The table lists the formation energy and Debye temperature of 10 crystals of four elements, as calculated with MACE-MPA-0 in MACE.

| crystal | structure | formation energy (eV/atom) | elastic Debye temperature (K) |
|---|---|---|---|
| Cu2Ag10Sn3Sb | Pm | 0.022 | 166 |
| Mn2FeCo2Ni7 | Pm | -0.075 | 503 |
| HfW2Mo3C6 | P3m1 | -0.111 | 536 |
| In3AgP2Se2 | P-4m2 | -0.324 | 206 |
| HfV4CN4 | R3m | -1.057 | 584 |
| Zr2TaNbN4 | P-6m2 | -1.411 | 599 |
| Y6ScGaN8 | P2/m | -1.483 | 531 |
| AlGa2Ag3O6 | C2/m | -1.612 | 434 |
| Ca2SeSO6 | Pmn2_1 | -2.155 | 394 |
| SrGaBO4 | Pnma | -2.599 | 488 |

Among the crystals listed, Cu2Ag10Sn3Sb has the highest formation energy, at 0.022 eV/atom, and SrGaBO4 the lowest, at -2.599 eV/atom. No systematic connection is found between the formation energy and the Debye temperature of the crystals listed. For the 3 crystals that contain oxygen, the formation energy averages -2.122 eV/atom, whereas the remaining crystals average -0.634 eV/atom.